For 10 point defects in crystals that contain niobium I ran PBE calculations in the unnamed code to get the maximum gap near the Fermi level, maximum atomic spin moment and defect formation energy. The values are in the table.

| crystal | crystal structure | defect | max. gap near the Fermi level (eV) | max. spin moment of an atom (μB) | defect formation energy (eV) |
|---|---|---|---|---|---|
| LiNbO3 | R3c | Li vacancy, cell of 39 atoms | 3.342 | 0.09 | 5.023 |
| Li2TaNbO6 | R3 | H interstitial, cell of 41 atoms | 3.397 | 0.27 | 1.455 |
| TaNbAl2O8 | Pnc2 | Al-on-Nb antisite, cell of 48 atoms | 2.748 | 0.34 | 4.386 |
| Na2TaNbO6 | R3 | Ta interstitial, cell of 41 atoms | 2.534 | 0.39 | 3.184 |
| KNbO3 | P4mm | Nb vacancy, cell of 29 atoms | 1.958 | 0.54 | 13.150 |
| NaLiTaNbO6 | R3 | Nb vacancy, cell of 39 atoms | 2.126 | 0.56 | 16.985 |
| TaNbAl2N4O2 | P1 | Al vacancy (site 1 of 2), cell of 29 atoms | 2.468 | 0.60 | 10.279 |
| LaYNb2O8 | C2 | Nb vacancy (site 2 of 2), cell of 23 atoms | 3.108 | 0.98 | 16.665 |
| NbPO5 | P4/nmm | Nb vacancy, cell of 27 atoms | 2.264 | 1.56 | 17.904 |
| Li4Nb3Mn3Te2O16 | Cm | Li vacancy (site 1 of 4), cell of 27 atoms | 0.246 | 3.94 | 2.034 |

- On the whole the maximum atomic spin moment falls as the maximum gap near the Fermi level rises, with some exceptions.
- The Nb vacancy in LaYNb2O8 and the Nb vacancy in KNbO3 do not fit the trend: maximum gap near the Fermi level 3.108 eV against 1.958 eV, yet maximum atomic spin moment 0.98 μB against 0.54 μB, so the maximum atomic spin moment of the Nb vacancy in LaYNb2O8 is larger.
- Of all rows, the H interstitial in Li2TaNbO6 shows the largest maximum gap near the Fermi level, at 3.397 eV. The smallest maximum gap near the Fermi level belongs to the Li vacancy in Li4Nb3Mn3Te2O16, at 0.246 eV.

For the record: neutral defects only, and energies relative to the pure elements for any atoms exchanged.